### Computed mean nearest-neighbour distance, density of states near the Fermi level and density for crystals that contain indium

What follows is a set of 10 crystals that contain indium, with the mean nearest-neighbour distance, density of states near the Fermi level and density of each worked out by calculation with AM05 in SIESTA.

```
crystal       structure  mean nearest-neighbour distance (Å)  DOS within 0.2 eV of the Fermi level (states/eV per atom)  density (g/cm³)
Sc2In          P6_3/mmc                                2.965                                                      1.343             5.03
La6ZnInC2        P4/mmm                                2.789                                                      1.007             6.27
InSn          CsCl type                                3.250                                                      0.506             7.33
InTe          rock salt                                3.099                                                      0.463             6.76
InAgBi2            Immm                                2.973                                                      0.455             9.66
InCu          CsCl type                                2.801                                                      0.383             8.75
In2Au      antifluorite                                2.834                                                      0.345            10.11
ZrInCu2         Heusler                                2.747                                                      0.326             8.67
Zn3In            I4/mmm                                2.845                                                      0.282             7.88
InCu2          P6_3/mmc                                2.571                                                      0.180             9.11
```

For density of states near the Fermi level, Sc2In sits at the upper end of the table with 1.343 states/eV per atom and InCu2 at the lower end with 0.180 states/eV per atom. The density and the density of states near the Fermi level pull in opposite directions for most of these crystals, a higher density generally coming with a lower density of states near the Fermi level.

One pair that breaks the pattern is InAgBi2 and Zn3In. Although InAgBi2 has a higher density (9.66 g/cm³, compared with 7.88 g/cm³ for Zn3In), its density of states near the Fermi level is higher (0.455 states/eV per atom, compared with 0.282 states/eV per atom). In2Au and InCu2 break the pattern too: In2Au has the higher density (10.11 g/cm³ against 9.11 g/cm³), yet its density of states near the Fermi level, at 0.345 states/eV per atom, is higher than that of InCu2 (0.180 states/eV per atom). Among the 3 crystals that contain copper, the mean density of states near the Fermi level comes to 0.296 states/eV per atom, whereas the other crystals average 0.629 states/eV per atom.